## Maximum zone-centre phonon frequency without LO shift, elastic constant C12 and elastic constant C44, calculated for crystals that contain mercury

The table lists the maximum zone-centre phonon frequency without LO shift, elastic constant C12 and elastic constant C44 of 14 crystals that contain mercury, calculated with Stillinger-Weber in LAMMPS 22 Jul 2025.

| crystal | max. phonon at Γ, no LO shift (cm⁻¹) | C12 (GPa) | C44 (GPa) |
|---|---|---|---|
| Cd2HgSe2S (I-4m2) | 367 | 29 | 33.23 |
| Hg4Te3Se (P-4m2) | 202 | 30 | 18.53 |
| Cd3Hg2Te5 (R3m) | 202 | 31 | 15.81 |
| Cd3HgTe2Se2 (P3m1) | 246 | 33 | 20.34 |
| ZnHg2Se3 (I-4m2) | 305 | 35 | 22.85 |
| Zn5HgTe6 (P3m1) | 276 | 38 | 16.55 |
| Hg3Te2S (P3m1) | 320 | 38 | 14.79 |
| Zn3HgTe3Se (R3m) | 301 | 40 | 19.20 |
| Hg6SeS5 (P-4m2) | 347 | 43 | 28.03 |
| Hg2SeS (P3m1) | 339 | 47 | 19.15 |
| Hg6TeS5 (P31m) | 347 | 50 | 19.92 |
| Zn2HgS3 (I-4m2) | 453 | 53 | 20.86 |
| Zn2CdHgS4 (R3m) | 451 | 59 | 26.03 |
| Zn6CdHgS8 (P3m1) | 461 | 61 | 24.23 |

Crystals that contain sulfur (8 in the table) average 386 cm⁻¹ in maximum zone-centre phonon frequency without LO shift, and the rest 255 cm⁻¹. As a tendency, a higher elastic constant C12 goes with a higher maximum zone-centre phonon frequency without LO shift. For Zn3HgTe3Se and Cd2HgSe2S the order is different: Zn3HgTe3Se has the higher elastic constant C12 (40 GPa versus 29 GPa), while its maximum zone-centre phonon frequency without LO shift (301 cm⁻¹) is lower than that of Cd2HgSe2S (367 cm⁻¹). Such calculations cannot confirm that all of these crystals can be made. Some have so far existed only on paper.